Calculated Debye temperature, elastic constant C33 and formation energy of crystals of space group R3m

The table below lists the Debye temperature, elastic constant C33 and formation energy of 9 crystals of space group R3m. All values were calculated with PET-MAD-S 1.6 in UPET.

| crystal | elastic Debye temperature (K) | C33 (GPa) | formation energy (eV/atom) |
|---|---|---|---|
| VMoC2 | 416 | 301.52 | 0.17 |
| Si7Ge3 | 471 | 166.21 | 0.01 |
| AlInB2P4 | 505 | 251.55 | -0.15 |
| TiWMoC2 | 475 | 405.44 | -0.32 |
| B2PN | 1145 | 627.56 | -0.33 |
| Al7AsP6 | 511 | 159.32 | -0.72 |
| Mg2BeCd4Se7 | 215 | 96.11 | -0.94 |
| Mg2SnPb2S5 | 293 | 109.50 | -1.00 |
| Sc2AlInN4 | 740 | 451.17 | -1.40 |

There is a tendency here: a higher elastic constant C33 usually goes along with a higher Debye temperature. VMoC2 and Al7AsP6 go against this. With 301.52 GPa, VMoC2 has the higher elastic constant C33 (for Al7AsP6 it is 159.32 GPa), but the Debye temperature of VMoC2, 416 K, is lower than that of Al7AsP6, 511 K.